Computed refractive index at 589 nm, linear thermal expansion coefficient at 300 K and bulk modulus across a set of crystals of two elements

Using VASP, the refractive index at 589 nm, linear thermal expansion coefficient at 300 K and bulk modulus of the 12 crystals of two elements collected in this table were computed with PBEsol.

| crystal | refractive index at 589 nm | linear thermal expansion at 300 K (×10⁻⁶/K) | bulk modulus (GPa) |
|---|---|---|---|
| MgSe (rock salt) | 2.9 | 16.8 | 66 |
| AgPt (P4/mmm) | 2.0 | 11.8 | 192 |
| ZnS (P6_3mc) | 2.8 | 6.5 | 79 |
| InTe (rock salt) | 4.8 | 19.9 | 49 |
| MgO (rock salt) | 1.8 | 10.7 | 161 |
| In2S3 (Cc) | 3.0 | 8.0 | 23 |
| BaO (NiAs type) | 2.3 | 15.6 | 77 |
| MgSe (zinc blende) | 2.5 | 4.8 | 48 |
| GaN (zinc blende) | 2.5 | 3.9 | 188 |
| CaH2 (fluorite) | 2.2 | 13.0 | 46 |
| Pd3Sn (Cu3Au type) | 3.4 | 12.0 | 180 |
| TaP (I4_1md) | 4.3 | 5.0 | 220 |

Comparing the refractive index at 589 nm with the linear thermal expansion coefficient at 300 K across the table reveals no systematic trend.